For 8 crystals that contain lead, the mean nearest-neighbour distance and density were computed at the MACE-MPA-0 level with MACE 0.3.16. The table gives the results. The mean atomic mass column is computed from the chemical formula alone.

| crystal | structure | mean nearest-neighbour distance (Å) | density (g/cm³) | mean atomic mass (u) |
|---|---|---|---|---|
| PbBi2Te4 | I-4m2 | 3.127 | 7.334 | 162.2 |
| Sn2Pb3S5 | R-3m | 2.963 | 6.430 | 101.9 |
| Zn2PbTe2Se | Imm2 | 2.690 | 5.645 | 112.0 |
| Mg2Pb4SeS5 | P3m1 | 2.668 | 4.814 | 93.1 |
| RuPbO3 | cubic perovskite | 2.168 | 9.215 | 71.3 |
| SnPb5O8 | P4_22_12 | 2.166 | 7.950 | 91.6 |
| SrTi2PbO6 | Fm-3m | 2.144 | 6.503 | 48.7 |
| TiSn2Pb3O9 | Pm | 2.079 | 8.360 | 70.1 |

PbBi2Te4 reaches the largest mean nearest-neighbour distance in the table (3.127 Å), while TiSn2Pb3O9 has the smallest (2.079 Å). In most pairs of crystals, the one with the larger mean nearest-neighbour distance also has the higher mean atomic mass. Compare Sn2Pb3S5 and Zn2PbTe2Se: the mean nearest-neighbour distance is 2.963 Å for Sn2Pb3S5 and 2.690 Å for Zn2PbTe2Se, while the mean atomic mass is 101.9 u and 112.0 u. Against the tendency, the mean atomic mass of Sn2Pb3S5 is lower.